The unnamed code was used with PBEsol to calculate formation energy, lattice parameter c, Debye temperature and lattice parameter b. The calculations cover 6 crystals of space group Pmmm that contain rhodium. The table below gives the results.

```
crystal,formation energy (eV/atom),c (Å),elastic Debye temperature (K),b (Å)
MnInNiRh,-0.140,4.08,368,4.040
MnZnNiRh,-0.189,4.05,399,4.028
RhIrWMo,-0.261,3.88,456,3.868
MnGaNiRh,-0.342,3.97,411,3.873
MnAlNiRh,-0.465,4.04,436,3.946
Al4CoNi2Rh,-0.740,5.79,514,5.763
```

The data show an inverse tendency. A higher Debye temperature generally comes with a lower formation energy. The tendency does not hold for every pair. For RhIrWMo, the Debye temperature is higher than for MnGaNiRh (456 K and 411 K), but the formation energy is higher (-0.261 eV/atom and -0.342 eV/atom). Going down the group in the series MnAlNiRh 436 K, MnGaNiRh 411 K, MnInNiRh 368 K, the Debye temperature decreases at every step. For Al4CoNi2Rh, the Debye temperature is 514 K. No other crystal in the table reaches this value. At the other end, MnInNiRh has the lowest Debye temperature, 368 K.